## Results for point defects in crystals that contain nitrogen: maximum atomic spin moment and outward shift of the neighbours

Scope: 9 point defects in crystals that contain nitrogen. Quantities: maximum atomic spin moment and outward shift of the neighbours. All were calculated with LDA in VASP.

| crystal | crystal structure | defect | max. spin moment of an atom (μB) | mean outward shift of neighbours (Å) |
|---|---|---|---|---|
| Nb3Ga3N8 | P-6 | Ga vacancy, cell of 27 atoms | 0.93 | 0.229 |
| Mg2SiSnN4 | I-4 | Mg vacancy (site 1 of 2), cell of 31 atoms | 0.32 | 0.197 |
| AlN | wurtzite | Al vacancy, cell of 35 atoms | 0.40 | 0.189 |
| Ge3N4 | I-43d | Ge vacancy, cell of 27 atoms | 0.45 | −0.003 |
| Si2GeN4 | Pm | N vacancy (site 2 of 8), cell of 27 atoms | 0.16 | −0.076 |
| Si9Ge3N16 | P1 | N vacancy (site 8 of 16), cell of 27 atoms | 0.15 | −0.094 |
| SiGeN2O | Cm | N vacancy (next to 2 Ge and 1 Si), cell of 29 atoms | 0.18 | −0.112 |
| Si3Ge3N8 | P-6 | N vacancy (next to 3 Ge), cell of 27 atoms | 0.12 | −0.115 |
| B2PN | R3m | P vacancy, cell of 27 atoms | 0.32 | −0.233 |

The trend is positive. Crystals whose outward shift of the neighbours is larger usually show a larger maximum atomic spin moment. Compare the N vacancy in Si9Ge3N16 and the P vacancy in B2PN. Outward shift of the neighbours: −0.094 Å and −0.233 Å. Maximum atomic spin moment: 0.15 μB and 0.32 μB. So the N vacancy in Si9Ge3N16 has the larger outward shift of the neighbours but the smaller maximum atomic spin moment. The Ga vacancy in Nb3Ga3N8 has the largest maximum atomic spin moment in the table, at 0.93 μB. The N vacancy in Si3Ge3N8 has the smallest, at 0.12 μB.